Table entries give the density of states near the Fermi level and work function for 14 films with (100) faces. These values come from vdW-DF-C09 calculations carried out in SIESTA 5.4.2. Each crystal structure had first been relaxed using PBE.

| crystal | crystal structure | film | DOS within 0.2 eV of the Fermi level (states/eV per atom) | work function (eV) |
|---|---|---|---|---|
| Co6Pd(100) | C2/m | 4.2 Å | 1.09 | 4.39 |
| MgMnGe(100) | P4/nmm | 9.7 Å | 0.77 | 4.06 |
| Co2Cu4Ag(100) | C2/m | 5.3 Å | 0.75 | 4.70 |
| GaNi2Bi(100) | Pmn2_1 | 6.1 Å | 0.73 | 4.33 |
| LiFeAs(100) | P4/nmm | 7.6 Å | 0.73 | 4.03 |
| NiIrSi2(100) | Pmn2_1 | 3.5 Å | 0.71 | 4.57 |
| SrCoAgAs2(100) | P4/nmm | 8.7 Å | 0.69 | 3.58 |
| RuWN(100) | P4/nmm | 7.1 Å | 0.65 | 4.50 |
| LaCoSi(100) | P4/nmm | 8.1 Å | 0.60 | 2.76 |
| Al4CuRu(100) | I422 | 9.0 Å | 0.56 | 4.22 |
| TiSi(100) | Pnma | 13.1 Å | 0.53 | 2.84 |
| CoNiSi2(100) | Pmn2_1 | 6.3 Å | 0.52 | 4.64 |
| ZrHfSi4(100) | Pmma | 7.3 Å | 0.41 | 4.21 |
| Ta4NbC5(100) | C2/m | 9.1 Å | 0.29 | 4.05 |

The work function ranges from 2.76 eV for LaCoSi(100) to 4.70 eV for Co2Cu4Ag(100). Knowing the work function of a crystal in this table says little about its density of states near the Fermi level.